Calculated density and volume per atom of crystals of space group I4mm

For 11 crystals of space group I4mm, density and volume per atom were calculated with PBE, using the unnamed plane-wave code. The atomic mass column is taken from the chemical formula alone.

```json
[
  {"crystal": "SrCl2", "mean atomic mass (u)": 52.84, "density (g/cm³)": 3.016, "volume per atom (Å³)": 29.1},
  {"crystal": "AgCl", "mean atomic mass (u)": 71.66, "density (g/cm³)": 5.394, "volume per atom (Å³)": 22.1},
  {"crystal": "NbAs", "mean atomic mass (u)": 83.91, "density (g/cm³)": 7.592, "volume per atom (Å³)": 18.4},
  {"crystal": "GeSn3O4", "mean atomic mass (u)": 61.59, "density (g/cm³)": 5.672, "volume per atom (Å³)": 18.0},
  {"crystal": "Mg3ZnC", "mean atomic mass (u)": 30.06, "density (g/cm³)": 2.837, "volume per atom (Å³)": 17.6},
  {"crystal": "TiAl3", "mean atomic mass (u)": 32.20, "density (g/cm³)": 3.355, "volume per atom (Å³)": 15.9},
  {"crystal": "GdN", "mean atomic mass (u)": 85.63, "density (g/cm³)": 9.179, "volume per atom (Å³)": 15.5},
  {"crystal": "TaMo2C3", "mean atomic mass (u)": 68.15, "density (g/cm³)": 8.712, "volume per atom (Å³)": 13.0},
  {"crystal": "AlOsB", "mean atomic mass (u)": 76.01, "density (g/cm³)": 10.881, "volume per atom (Å³)": 11.6},
  {"crystal": "Al3BN2", "mean atomic mass (u)": 19.96, "density (g/cm³)": 2.941, "volume per atom (Å³)": 11.3},
  {"crystal": "MnO", "mean atomic mass (u)": 35.47, "density (g/cm³)": 5.385, "volume per atom (Å³)": 10.9}
]
```

A higher density is mostly found in crystals whose mean atomic mass is higher. An exception: SrCl2 has a higher mean atomic mass than TiAl3 (52.84 u against 32.20 u), while its density is lower (3.016 g/cm³ against 3.355 g/cm³). The less dense crystal is SrCl2, despite its heavier atoms. Its volume per atom of 29.1 Å³, against 15.9 Å³ for TiAl3, outweighs the extra mass.